## Calculated change in volume per atom, distance to the site's neighbours and substitution energy for point defects in crystals that contain lead

Here we compare 11 point defects in crystals that contain lead. We calculate their change in volume per atom, distance to the site's neighbours and substitution energy with PET-OMat-S, using UPET.

```
crystal     crystal structure                                                               defect  change in volume (%)  mean distance to neighbours (Å)  substitution energy (eV)
CdSnPb4Te6              P-3m1                                           Ag-doped, cell of 36 atoms                 -1.72                             3.10                      0.95
Pb4TeSeS2                 R3m                                           As-doped, cell of 32 atoms                 -0.53                             3.01                      1.42
PbTe                rock salt                                           Sn-doped, cell of 32 atoms                 -0.36                             3.23                      1.90
Au4PbBi                 I-4m2  In-doped, −0.8% biaxial strain in the (001) plane, cell of 24 atoms                 -0.87                             3.37                     -0.08
Si5PbC6                    Cm                                           Ga-doped, cell of 24 atoms                  1.57                             2.06                      1.56
SnPb2S3                 P-3m1                                           Au-doped, cell of 24 atoms                  0.12                             2.88                      1.65
Sn3Pb3Se5S               P3m1                                           In-doped, cell of 48 atoms                 -0.17                             3.04                      0.11
Si4PbC5                  P3m1                                           As-doped, cell of 30 atoms                  5.32                             2.28                      1.96
LaAuPb                 P6_3mc                                           Sr-doped, cell of 24 atoms                  0.34                             3.58                      0.44
Sn2PbSe2S                P3m1                                           Sb-doped, cell of 24 atoms                  0.57                             2.94                      1.00
Pb3TeS2                 P-3m1                                           Cl-doped, cell of 24 atoms                 -0.67                             3.25                     -1.01
```

We find the highest substitution energy for As-doped Si4PbC5, at 1.96 eV, and the lowest substitution energy for Cl-doped Pb3TeS2, at -1.01 eV. Where the distance to the site's neighbours is larger, the substitution energy tends to be lower.

The tendency fails for Sn-doped PbTe against Sb-doped Sn2PbSe2S: the distance to the site's neighbours of Sn-doped PbTe is larger (3.23 Å versus 2.94 Å), and still its substitution energy is higher (1.90 eV versus 1.00 eV). The distance to the site's neighbours hardly separates Sn-doped PbTe (3.23 Å) from Cl-doped Pb3TeS2 (3.25 Å), but the substitution energy does, with 1.90 eV against -1.01 eV.

We treat the defects as neutral and take the pure elements as the source and sink of exchanged atoms.